## Computed density of states near the Fermi level and mean nearest-neighbour distance of films with (0001) faces

PBE calculations in SIESTA 5.4.2 supplied the density of states near the Fermi level and mean nearest-neighbour distance of the 13 films with (0001) faces in the following table.

```
crystal,crystal structure,film,DOS within 0.2 eV of the Fermi level (states/eV per atom),mean nearest-neighbour distance (Å)
In(0001),R-3m,22.7 Å,0.50,3.35
TiNb(0001),–,"9 Å, Nb at the surface",1.87,2.91
TiTa(0001),–,"9 Å, Ta at the surface",1.78,2.88
Ag(0001),–,"10 Å, Ag at the surface",0.29,2.86
Al(0001),P6_3/mmc,4.6 Å,0.61,2.84
Ti(0001),hcp,20.9 Å,1.36,2.81
Ga2Pt2Ge(0001),–,"10 Å, Ge at the surface",0.52,2.62
Ga2InPt2(0001),–,"10 Å, In at the surface",0.44,2.62
Re(0001),P6_3/mmc,4.5 Å,0.87,2.60
AlGa2Pt2(0001),–,"10 Å, Al at the surface",0.17,2.60
Cu(0001),hcp,10.3 Å,0.35,2.55
Rh3W(0001),P6_3/mmc,4.3 Å,1.39,2.53
Ni3S2(0001),R32,7.0 Å,1.18,2.23
```

Of the crystals in the table, In(0001) has the largest mean nearest-neighbour distance, at 3.35 Å, and Ni3S2(0001) the smallest, at 2.23 Å. Ordering the crystals by mean nearest-neighbour distance does not bring the density of states near the Fermi level into any recognisable order. The mean nearest-neighbour distance hardly separates TiTa(0001) (2.88 Å) from Al(0001) (2.84 Å), yet the density of states near the Fermi level does, at 1.78 states/eV per atom and 0.61 states/eV per atom.